### Band gap and maximum atomic spin moment in sheets that contain iron

I ran PBE+U calculations in GPAW 26.7.0 on 6 sheets that contain iron to get their band gap and maximum atomic spin moment. The table gives the results. I used structures relaxed with PBEsol as input for these calculations.

```
crystal    band gap (eV)  max. spin moment of an atom (μB)
FeClO              1.246                               4.2
GaFeCl2O2          2.493                               4.1
GaFeBr2O2          1.992                               4.1
GaFeI2O2           0.844                               4.0
FeCoO4             0.000                               3.7
CrFeO4             0.000                               3.4
```

As a rule, a larger maximum atomic spin moment goes with a larger band gap in this table. FeClO does not fit this: its maximum atomic spin moment is larger than that of GaFeCl2O2 (4.2 μB against 4.1 μB), yet its band gap is smaller (1.246 eV against 2.493 eV).